Calculated minimum optical phonon frequency, bulk modulus, maximum zone-centre phonon frequency without LO shift and density of crystals of two elements

For 9 crystals of two elements, the minimum optical phonon frequency, bulk modulus, maximum zone-centre phonon frequency without LO shift and density come from calculations with PBEsol in the unnamed code. The table collects them.

```
crystal  structure  min. optical phonon at Γ (cm⁻¹)  bulk modulus (GPa)  max. phonon at Γ, no LO shift (cm⁻¹)  density (g/cm³)
TiMo2    CdI2 type                           194.82              215.71                                   255              8.7
NiRu2        P-62m                           179.52              307.25                                   273             11.6
TaAl3       I4/mmm                           162.65              138.98                                   360              7.0
TiRh7        Fm-3m                           122.96              279.00                                   267             11.7
V8Au        I4/mmm                           117.39              202.39                                   342              8.3
Ge3N4       P6_3/m                           104.95              186.98                                   890              5.2
BaLi5       P6/mmm                            66.80               12.36                                   326              1.7
Si3Sb4        P31c                            26.62               29.04                                   340              4.7
Ta2S5         Cmmm                          -105.65               81.25                                   418              5.2
```

Of all crystals in the table, TiRh7 has the highest density and BaLi5 the lowest. The bulk modulus and the density tend to rise together. A higher bulk modulus usually comes with a higher density. NiRu2 and TiRh7 break the tendency. With 307.25 GPa, NiRu2 has a higher bulk modulus than TiRh7, which has 279.00 GPa. Yet the density of NiRu2, 11.6 g/cm³, is lower than that of TiRh7, 11.7 g/cm³. In the table of phonon frequencies, a negative value stands for an imaginary frequency. An imaginary frequency means that the structure is not stable in this form.